The values of distance to the site's neighbours, maximum atomic spin moment and maximum gap near the Fermi level in the table come from PBEsol calculations in VASP 6.6.1 on 12 point defects in crystals that contain chromium.

| crystal | crystal structure | defect | mean distance to neighbours (Å) | max. spin moment of an atom (μB) | max. gap near the Fermi level (eV) |
|---|---|---|---|---|---|
| MgCrO4 | Cmcm | 16.7% Nb | 1.84 | 0.2 | 2.2 |
| Li3CrO4 | Pmn2_1 | 12.5% F | 1.91 | 1.7 | 2.4 |
| CrClO | – | 25% N, sheet | 1.94 | 2.7 | 0.6 |
| CrPO4 | Cmcm | 25% Sn | 1.92 | 2.7 | 0.3 |
| CrCuS2 | R3m | Zn-doped, cell of 28 atoms | 2.57 | 2.8 | 0.3 |
| CrF3 | R-3c | 12.5% Zn | 2.00 | 2.8 | 1.0 |
| CrH12IN4Cl2 | C2/m | Se-doped, cell of 40 atoms | 2.32 | 2.8 | 1.2 |
| NaCrS2 | R-3m | 7.14% P | 2.33 | 2.9 | 0.6 |
| NaCrSe2 | R-3m | 14.3% Mg | 2.69 | 2.9 | 0.8 |
| CrGeTe3 | – | Ga-doped, sheet, cell of 30 atoms | 2.83 | 3.0 | 0.2 |
| MgCr2O4 | spinel | 12.5% Mn | 2.02 | 3.7 | 0.2 |
| MnCr2O4 | I4_1md | S-doped, cell of 28 atoms | 2.27 | 4.2 | 0.8 |

Ga-doped CrGeTe3 shows the largest distance to the site's neighbours in the table (2.83 Å), while MgCrO4 with 16.7% Nb shows the smallest (1.84 Å). Crystals with a larger distance to the site's neighbours mostly have a larger maximum atomic spin moment as well. One exception involves Zn-doped CrCuS2 and MgCr2O4 with 12.5% Mn. The distance to the site's neighbours of Zn-doped CrCuS2 is larger (2.57 Å against 2.02 Å), but its maximum atomic spin moment is smaller (2.8 μB against 3.7 μB). Averaged over the 6 crystals that contain oxygen, the distance to the site's neighbours comes to 1.98 Å, against 2.46 Å for the rest.